**Density, shear modulus, Debye temperature and volume per atom for a set of crystals that contain molybdenum**

For this report I calculated the density, shear modulus, Debye temperature and volume per atom of 8 crystals that contain molybdenum, using PET-OMat-S in UPET, and the results are gathered in the table below.

```
crystal     structure  density (g/cm³)  shear modulus (GPa)  elastic Debye temperature (K)  volume per atom (Å³)
TaW2Mo           C2/m            16.22                100.3                            326                  16.5
TaNbMo2          Imm2            11.43                 71.5                            326                  16.9
ZrHf2MoO8          P2             6.59                 40.6                            346                  14.1
ZrHfTiMoO8         P2             5.56                 42.1                            389                  13.5
Ni3PtMo4       P4/mmm            11.43                 96.0                            403                  13.7
MoAs        NiAs type             8.71                 96.4                            434                  16.3
W3MoN4         Pmn2_1            14.17                135.1                            474                  10.3
NbCo6Mo         P-6m2             9.58                113.9                            503                  11.8
```

The shear modulus ranges from 40.6 GPa for ZrHf2MoO8 up to 135.1 GPa for W3MoN4. Crystals whose shear modulus is higher mostly turn out to have a higher density as well. MoAs and TaNbMo2 are a case where the tendency fails, since MoAs has the higher shear modulus (96.4 GPa compared with 71.5 GPa) but a density that is lower (8.71 g/cm³ compared with 11.43 g/cm³).